The table below collects the calculated effective electron mass, effective hole mass and band gap of 6 crystals of space group P3m1, obtained with LDA in GPAW 26.7.0 with local orbitals. All structures had first been relaxed with rev-vdW-DF2.

```
crystal     electron mass (mₑ)  hole mass (mₑ)  band gap (eV)
InGe2BiS5                  0.3            0.82          0.677
ZrSn2SeS5                  0.5            0.67          0.523
GeBi3SbTe7                 0.1            0.07          0.334
SnPbSeS                    0.3            0.20          0.636
Ge2BiSbTe5                 0.1            0.06          0.390
W4Se7S                     0.5            1.06          0.800
```

Between Ge2BiSbTe5 and W4Se7S lies the full spread in effective hole mass, from 0.06 mₑ to 1.06 mₑ. Crystals with a larger effective hole mass mostly have a larger band gap as well. An exception appears with ZrSn2SeS5 and SnPbSeS. Although ZrSn2SeS5 has the larger effective hole mass (0.67 mₑ against 0.20 mₑ), its band gap of 0.523 eV is smaller than the 0.636 eV of SnPbSeS.